Calculated formation energy and volume per atom of crystals of space group Im-3m

In a series of SevenNet 0.13.0 calculations with SevenNet-l3i5, the formation energy and volume per atom were determined for 7 crystals of space group Im-3m, and the table summarizes the outcome. The mean atomic mass listed for each crystal follows from its formula alone and does not come from the calculations.

| crystal | mean atomic mass (u) | formation energy (eV/atom) | volume per atom (Å³) |
|---|---|---|---|
| YAl3F12 | 25 | -3.67 | 14.267 |
| Zr4Ni7Ge6 | 71 | -0.69 | 14.367 |
| Pd3Sn7 | 115 | -0.34 | 23.032 |
| Cs3KBr4 | 95 | -1.81 | 40.517 |
| Y4InCu3 | 83 | -0.28 | 22.905 |
| Y4In3Cu | 95 | -0.42 | 25.758 |
| BaSr3Sn4O12 | 53 | -2.18 | 14.095 |

On the whole, the mean atomic mass is higher where the volume per atom is larger, even if not every pair of crystals follows this pattern. An exception to the trend appears when Cs3KBr4 is compared with Pd3Sn7. The volume per atom of Cs3KBr4, 40.517 Å³, is larger than that of Pd3Sn7, 23.032 Å³, and still its mean atomic mass is lower, 95 u against 115 u.